## Tabulated mean nearest-neighbour distance and work function of single layers

The table below lists the mean nearest-neighbour distance and work function of 13 single layers, as calculated with PBE+rVV10L in VASP.

| crystal | mean nearest-neighbour distance (Å) | work function (eV) |
|---|---|---|
| Ta2SiTe2 | 2.6513 | 4.5 |
| NbSbSe4 | 2.6345 | 5.3 |
| TaSbSe4 | 2.6318 | 5.2 |
| TaSe2 | 2.6101 | 5.4 |
| ZrVSe4 | 2.5690 | 5.4 |
| Ta2SiSe2 | 2.5675 | 4.8 |
| VSbSe4 | 2.5609 | 5.4 |
| VSnSe4 | 2.5553 | 5.5 |
| Ta2SiS2 | 2.5146 | 5.1 |
| TaS2 | 2.4791 | 5.9 |
| ZrTiTaS6 | 2.4684 | 5.4 |
| ZrTiMoS6 | 2.4522 | 5.7 |
| ZrTiWS6 | 2.4472 | 5.5 |

The work function ranges from 4.5 eV for Ta2SiTe2 to 5.9 eV for TaS2. The work function tends to decrease as the mean nearest-neighbour distance increases. Crystals whose mean nearest-neighbour distance is larger mostly show a smaller work function.

The tendency is not followed by TaSe2 and Ta2SiS2. Here TaSe2 has the larger mean nearest-neighbour distance, 2.6101 Å compared with 2.5146 Å, while its work function of 5.4 eV is larger than the value of 5.1 eV for Ta2SiS2. The comparison of NbSbSe4 with Ta2SiSe2 also runs counter to the tendency, since NbSbSe4 has a larger mean nearest-neighbour distance than Ta2SiSe2, 2.6345 Å against 2.5675 Å, but its work function of 5.3 eV is larger than the 4.8 eV found for Ta2SiSe2. Averaged over the 3 crystals that contain silicon, the work function is 4.8 eV. For the others, the average is 5.5 eV.